For 10 crystals that contain sulfur, we calculate the density of states near the Fermi level and formation energy with r2SCAN+rVV10, running the calculations in VASP 6.6.1, and collect the results in the table below. We take the mean atomic mass straight from each formula rather than from the calculations.

```
crystal	structure	DOS within 0.2 eV of the Fermi level (states/eV per atom)	mean atomic mass (u)	formation energy (eV/atom)
CoPS3	C2/m	0.53	37.22	-0.366
ScS	rock salt	0.51	38.51	-2.193
Al3AsSeS2	Cm	0.38	42.71	-0.425
Ti2TaS6	C2/m	0.38	52.12	-1.485
Ni2As2Se3S3	R3	0.71	60.03	-0.165
Ni2Sb2Se3S3	R3	0.53	69.40	-0.230
WSnS4	P3m1	0.22	71.80	-0.527
TaS2	R-3m	0.49	81.69	-1.241
HfNbTe3S	P3m1	0.51	114.38	-0.877
ReSnTe3S	P3m1	0.61	119.96	0.077
```

Between WSnS4, at 0.22 states/eV per atom, and Ni2As2Se3S3, at 0.71 states/eV per atom, lie the densities of states near the Fermi level of all the other crystals. Crystals with a higher formation energy mostly have a higher density of states near the Fermi level as well. With a formation energy of -0.527 eV/atom, WSnS4 outranks ScS at -2.193 eV/atom. Its density of states near the Fermi level, however, comes out lower: 0.22 states/eV per atom for WSnS4 against 0.51 states/eV per atom for ScS.

Some of these crystals exist only on paper, and calculations of this kind do not reveal which of them can be made.